# Computed values for films that contain silicon: surface energy and work function

Calculated with PBEsol in VASP, the surface energy and work function of 19 films that contain silicon are set out below.

<table>
<tr><th>crystal</th><th>crystal structure</th><th>film</th><th>surface energy (J/m²)</th><th>work function (eV)</th></tr>
<tr><td>TiWSi4(110)</td><td>F222</td><td>6.1 Å</td><td>2.7</td><td>4.349</td></tr>
<tr><td>LuOs2Si2(100)</td><td>I4/mmm</td><td>6.2 Å</td><td>2.7</td><td>4.582</td></tr>
<tr><td>WMoSi4(010)</td><td>P2_1/m</td><td>4.5 Å</td><td>2.5</td><td>4.486</td></tr>
<tr><td>NbWSi4(001)</td><td>I4_1/amd</td><td>16.0 Å</td><td>2.4</td><td>4.310</td></tr>
<tr><td>W3Si5Ge(100)</td><td>Fmm2</td><td>9.1 Å</td><td>2.4</td><td>4.450</td></tr>
<tr><td>CoNiSi2(100)</td><td>Pmn2_1</td><td>7.8 Å</td><td>2.3</td><td>4.710</td></tr>
<tr><td>RuSi(001)</td><td>P2_13</td><td>4.7 Å</td><td>2.3</td><td>4.700</td></tr>
<tr><td>ScCoSi(010)</td><td>Pnma</td><td>7.9 Å</td><td>2.3</td><td>4.193</td></tr>
<tr><td>Co2NiSi6(10-10)</td><td>P-3m1</td><td>6.5 Å</td><td>2.1</td><td>4.908</td></tr>
<tr><td>TiVSi4(010)</td><td>Amm2</td><td>6.9 Å</td><td>2.0</td><td>4.551</td></tr>
<tr><td>Ni3Pd2PtSi3(010)</td><td>Amm2</td><td>10.5 Å</td><td>2.0</td><td>4.850</td></tr>
<tr><td>CoSi2(110)</td><td>fluorite</td><td>3.8 Å</td><td>1.9</td><td>4.845</td></tr>
<tr><td>ZrTiSi3Ge(100)</td><td>C2</td><td>6.5 Å</td><td>1.8</td><td>4.147</td></tr>
<tr><td>Pt2Si(10-10)</td><td>P-62m</td><td>16.9 Å</td><td>1.8</td><td>5.210</td></tr>
<tr><td>PtSi(100)</td><td>Pnma</td><td>8.4 Å</td><td>1.8</td><td>5.026</td></tr>
<tr><td>Y2Al2SiGe(010)</td><td>Amm2</td><td>4.0 Å</td><td>1.3</td><td>3.667</td></tr>
<tr><td>NiRu2Si2Ge(110)</td><td>P4/mmm</td><td>8.4 Å</td><td>1.3</td><td>4.873</td></tr>
<tr><td>CoAgSi4(11-20)</td><td>R-3m</td><td>5.7 Å</td><td>1.2</td><td>4.769</td></tr>
<tr><td>Ba3Al2Si2(100)</td><td>Immm</td><td>10.6 Å</td><td>0.9</td><td>2.989</td></tr>
</table>

Within this set of crystals, the surface energy cannot be read off from the work function. Taking the 3 crystals that contain platinum separately gives a mean work function of 5.029 eV, while the remaining crystals average 4.408 eV. The work function ranges from 2.989 eV for Ba3Al2Si2(100) to 5.210 eV for Pt2Si(10-10).